Below are the calculated mean nearest-neighbour distance and density of 13 crystals of space group I-42m that contain oxygen. The calculations used MACE-MPA-0+D3(BJ) as implemented in MACE. The mean atomic mass depends only on the formula of a crystal and is therefore not part of the calculated results.

| crystal | mean nearest-neighbour distance (Å) | mean atomic mass (u) | density (g/cm³) |
|---|---|---|---|
| CaZrAl2O6 | 1.9566 | 28 | 4.74 |
| SrZrAl2O6 | 1.9862 | 33 | 5.33 |
| LuScAl2O6 | 1.9242 | 37 | 6.45 |
| CaZn3O4 | 2.0246 | 38 | 4.69 |
| LaYAl2O6 | 2.0029 | 38 | 5.93 |
| BaZrAl2O6 | 2.0313 | 38 | 5.76 |
| VCu3O4 | 1.8865 | 38 | 5.34 |
| Zr2TiSnO8 | 2.0005 | 40 | 5.89 |
| LaYSc2O6 | 2.1276 | 41 | 5.38 |
| Zr3SnO8 | 2.0617 | 43 | 6.20 |
| NaScHf2O6 | 2.1321 | 52 | 7.01 |
| HfSn3O8 | 2.0342 | 55 | 7.98 |
| KLaHf2O6 | 2.1847 | 63 | 7.72 |

Among these crystals, KLaHf2O6 has the largest mean nearest-neighbour distance, 2.1847 Å, and VCu3O4 has the smallest, 1.8865 Å. There is a general tendency for a larger mean nearest-neighbour distance to go with a higher mean atomic mass. A departure from this pattern is seen for SrZrAl2O6 and VCu3O4. Their mean nearest-neighbour distances are 1.9862 Å and 1.8865 Å, so SrZrAl2O6 has the larger mean nearest-neighbour distance, but the mean atomic masses are 33 u and 38 u, so the mean atomic mass of SrZrAl2O6 is lower.